Calculated volume per atom, effective hole mass and lattice parameter c of crystals of space group R32 that contain oxygen

Calculations with PBE in GPAW 26.7.0 gave the volume per atom, effective hole mass and lattice parameter c shown below for 9 crystals of space group R32 that contain oxygen.

```
crystal,volume per atom (Å³),hole mass (mₑ),c (Å)
ScCrO3,10.9,3.25,14.132
LaCr2BO6,10.8,2.71,14.560
MgSnO3,11.6,2.15,14.328
ZrAl2PbO6,10.8,1.36,13.080
BaHfAl2O6,11.2,1.12,13.288
BaZrAl2O6,11.2,1.11,13.316
CaHfAl2O6,10.1,0.92,12.686
LaYSc2O6,13.1,0.83,13.855
YAl2InO6,10.4,0.75,12.907
```

The extremes of effective hole mass are 3.25 mₑ for ScCrO3 and 0.75 mₑ for YAl2InO6. The effective hole mass and the lattice parameter c tend to rise together. Where the effective hole mass is larger, the lattice parameter c is mostly larger. Compare ZrAl2PbO6 and LaYSc2O6. The effective hole mass is 1.36 mₑ for ZrAl2PbO6 and 0.83 mₑ for LaYSc2O6, and the lattice parameter c is 13.080 Å for ZrAl2PbO6 and 13.855 Å for LaYSc2O6. The crystal with the larger effective hole mass thus has the smaller lattice parameter c, against the tendency. The 5 crystals that contain aluminium have a mean effective hole mass of 1.05 mₑ. The others average 2.23 mₑ.